### Calculated bulk modulus, Fermi velocity and volume per atom of crystals of space group P4/mmm

Here you'll find 8 crystals of space group P4/mmm. For each, the bulk modulus, Fermi velocity and volume per atom were calculated with r2SCAN in GPAW 26.7.0.

| crystal | bulk modulus (GPa) | mean Fermi velocity (×10⁵ m/s) | volume per atom (Å³) |
|---|---|---|---|
| CoRu2W | 314 | 4.092 | 13.273 |
| TaCu | 189 | 5.035 | 14.886 |
| HfAl | 119 | 5.642 | 18.655 |
| LiMg | 26 | 9.834 | 20.344 |
| LiSb | 43 | 13.794 | 21.737 |
| MnIn2 | 54 | 6.813 | 22.477 |
| NaSb | 37 | 12.040 | 25.696 |
| NaPb | 28 | 10.651 | 27.747 |

Crystals with a higher Fermi velocity tend to have a larger volume per atom as well. LiSb and NaPb go against the trend. With 13.794 ×10⁵ m/s against 10.651 ×10⁵ m/s, LiSb has the higher Fermi velocity, yet its volume per atom of 21.737 Å³ is smaller than the 27.747 Å³ of NaPb. At 13.794 ×10⁵ m/s, the Fermi velocity of LiSb is the highest Fermi velocity here. The lowest Fermi velocity is that of CoRu2W, at 4.092 ×10⁵ m/s.